Calculations with PBEsol, performed in VASP 6.6.1, provide the density of states near the Fermi level, formation energy and volume per atom of the 10 crystals that contain titanium gathered in the following table.

| crystal | structure | DOS within 0.2 eV of the Fermi level (states/eV per atom) | formation energy (eV/atom) | volume per atom (Å³) |
|---|---|---|---|---|
| Ti2TaMo3 | P4/mmm | 1.48 | −0.08 | 15.7 |
| TiCu2 | P6/mmm | 0.72 | −0.12 | 12.8 |
| ZrTi2N | Cmmm | 0.45 | −1.12 | 14.7 |
| CaTiCd4Sb4 | P2/m | 0.43 | −0.18 | 25.9 |
| TiIrRu2Si4 | Pm | 0.42 | −0.56 | 13.5 |
| TiAlBi2O6 | Amm2 | 0.36 | −2.14 | 11.8 |
| TiTa3Nb2C3 | Cm | 0.33 | −0.63 | 13.5 |
| Ti2Ta3C5 | I4/mmm | 0.30 | −0.80 | 10.6 |
| KLaTiNbO6 | F-43m | 0.21 | −3.01 | 12.3 |
| TiC | WC type | 0.20 | −0.22 | 10.5 |

In most cases, a crystal with a larger volume per atom than another also has a higher density of states near the Fermi level. Among the departures from this tendency is CaTiCd4Sb4. Its volume per atom of 25.9 Å³ exceeds the 12.8 Å³ of TiCu2, whereas its density of states near the Fermi level (0.43 states/eV per atom) is lower than the 0.72 states/eV per atom found for TiCu2. The density of states near the Fermi level ranges from 0.20 states/eV per atom for TiC to 1.48 states/eV per atom for Ti2TaMo3.